# Table of density and mean nearest-neighbour distance for crystals of three elements

For 14 crystals of three elements, the density and mean nearest-neighbour distance were calculated with PET-MAD-S 1.6, using UPET, and the results are collected in the table. The mean atomic mass is given for reference and is obtained from the formula alone.

| crystal | density (g/cm³) | mean nearest-neighbour distance (Å) | mean atomic mass (u) |
|---|---|---|---|
| Mg2ZnTe3 (I-4m2) | 4.3 | 2.729 | 82.80 |
| Co3NiSi8 (Cmmm) | 5.1 | 2.289 | 38.35 |
| TiAl2Rh (P-6m2) | 5.6 | 2.615 | 51.19 |
| ZnCd3Te4 (P-43m) | 5.7 | 2.729 | 114.13 |
| BaCu2S2 (I4/mmm) | 5.7 | 2.564 | 65.71 |
| CrPbO4 (P2_1/c) | 6.1 | 1.785 | 53.87 |
| Al2Ga5N7 (R-3m) | 6.6 | 2.079 | 35.76 |
| GeSnN2 (Ima2) | 6.6 | 1.948 | 54.84 |
| CoNi3Si4 (R3) | 6.6 | 2.322 | 43.42 |
| La2YCd3 (P-3m1) | 6.8 | 3.287 | 117.33 |
| Nb2VC3 (Immm) | 7.1 | 2.165 | 45.46 |
| TiMoN2 (C2/m) | 7.2 | 2.145 | 42.96 |
| ZrAgGe (I4/mmm) | 8.2 | 2.745 | 90.57 |
| Ti2WGe6 (C222) | 8.6 | 2.634 | 79.48 |

The mean atomic mass and the mean nearest-neighbour distance move mostly in the same direction: a higher mean atomic mass usually goes with a larger mean nearest-neighbour distance. CrPbO4 and Co3NiSi8 go against this tendency: CrPbO4 has the higher mean atomic mass (53.87 u against 38.35 u), yet its mean nearest-neighbour distance is smaller, 1.785 Å against 2.289 Å. Likewise, the mean atomic mass of GeSnN2 is higher than that of CoNi3Si4, with 54.84 u against 43.42 u, while the mean nearest-neighbour distance of GeSnN2 is smaller, at 1.948 Å against 2.322 Å. No crystal here exceeds La2YCd3 in mean nearest-neighbour distance, which reaches 3.287 Å, and none falls below CrPbO4, which comes to 1.785 Å.